Computed work function and density of states near the Fermi level of films that contain nitrogen

We calculated the work function and density of states near the Fermi level of 9 films that contain nitrogen with LDA, using SIESTA 5.4.2, and the results are collected in the table. For the structures themselves we relied on a previous relaxation with PBE.

| crystal | crystal structure | film | work function (eV) | DOS within 0.2 eV of the Fermi level (states/eV per atom) |
|---|---|---|---|---|
| ZrHfN2(110) | P4/mmm | 6.8 Å | 2.51 | 0.327 |
| ZrHfWN3(010) | Imm2 | 6.7 Å | 2.91 | 0.500 |
| HfTiCN(110) | P4/mmm | 4.5 Å | 3.03 | 0.318 |
| Ti2CrN3(110) | I4/mmm | 6.3 Å | 3.49 | 0.300 |
| ZrTi2N3(001) | Immm | 4.6 Å | 3.58 | 0.543 |
| ZrTiN2(10-10) | R-3m | 5.4 Å | 3.59 | 0.563 |
| HfMoN2(11-20) | P-6m2 | 5.9 Å | 3.83 | 0.656 |
| TiMoN2(11-20) | P-6m2 | 4.3 Å | 3.85 | 0.701 |
| Ta3CN2(010) | Amm2 | 9.2 Å | 4.52 | 0.510 |

The largest work function in the table belongs to Ta3CN2(010), at 4.52 eV, and the smallest to ZrHfN2(110), at 2.51 eV. The density of states near the Fermi level and the work function tend to move together. A higher density of states near the Fermi level usually comes with a larger work function, but not in every case. ZrHfN2(110) does not fit this tendency: its density of states near the Fermi level is higher than that of Ti2CrN3(110) (0.327 states/eV per atom against 0.300 states/eV per atom), yet its work function is smaller (2.51 eV against 3.49 eV). The mean work function is 3.07 eV for the 4 crystals that contain hafnium and 3.81 eV for all the others.